This entry lists 13 crystals of space group P6_3mc together with their volume per atom, maximum zone-centre phonon frequency without LO shift and minimum optical phonon frequency, which I obtained from MACE-MPA-0 calculations in MACE. I did not calculate the mean atomic mass. It comes from the chemical formula alone.

<table>
<tr><th>crystal</th><th>mean atomic mass (u)</th><th>volume per atom (Å³)</th><th>max. phonon at Γ, no LO shift (cm⁻¹)</th><th>min. optical phonon at Γ (cm⁻¹)</th></tr>
<tr><td>SrSnS3</td><td>60.50</td><td>26.498</td><td>329.02</td><td>-108.9</td></tr>
<tr><td>TiAlWC</td><td>67.67</td><td>13.372</td><td>621.17</td><td>69.3</td></tr>
<tr><td>LaAuPb</td><td>181.03</td><td>27.583</td><td>120.12</td><td>47.8</td></tr>
<tr><td>CaMnS3</td><td>38.24</td><td>20.146</td><td>348.60</td><td>-117.5</td></tr>
<tr><td>SiC</td><td>20.05</td><td>10.566</td><td>877.87</td><td>186.3</td></tr>
<tr><td>SnC</td><td>65.36</td><td>16.150</td><td>508.89</td><td>58.0</td></tr>
<tr><td>CuS</td><td>47.80</td><td>18.034</td><td>302.00</td><td>26.2</td></tr>
<tr><td>MgIn2SbP</td><td>81.34</td><td>26.858</td><td>206.01</td><td>23.8</td></tr>
<tr><td>SrSnSe3</td><td>88.65</td><td>29.659</td><td>201.35</td><td>-68.7</td></tr>
<tr><td>GeC</td><td>42.32</td><td>12.385</td><td>688.38</td><td>108.5</td></tr>
<tr><td>Ti2Cr2AlN3</td><td>33.59</td><td>10.418</td><td>515.09</td><td>58.9</td></tr>
<tr><td>SiGe3</td><td>61.49</td><td>22.577</td><td>342.76</td><td>58.3</td></tr>
<tr><td>CoAgO2</td><td>49.70</td><td>10.985</td><td>476.62</td><td>-47.9</td></tr>
</table>

- I see the volume per atom and the maximum zone-centre phonon frequency without LO shift moving in opposite directions in most cases: a crystal with a larger volume per atom usually has a lower maximum zone-centre phonon frequency without LO shift.
- TiAlWC does not fit this: its volume per atom is larger than that of CoAgO2 (13.372 Å³ against 10.985 Å³), yet its maximum zone-centre phonon frequency without LO shift is higher (621.17 cm⁻¹ against 476.62 cm⁻¹).
- SrSnSe3 has the largest volume per atom in the table, 29.659 Å³, and Ti2Cr2AlN3 the smallest, 10.418 Å³.
- For the 4 entries that contain carbon, the mean volume per atom comes to 13.118 Å³, compared with 21.418 Å³ for all others.

A negative value in this table of phonon frequencies stands for an imaginary frequency. I take that to mean the structure is not stable in this form.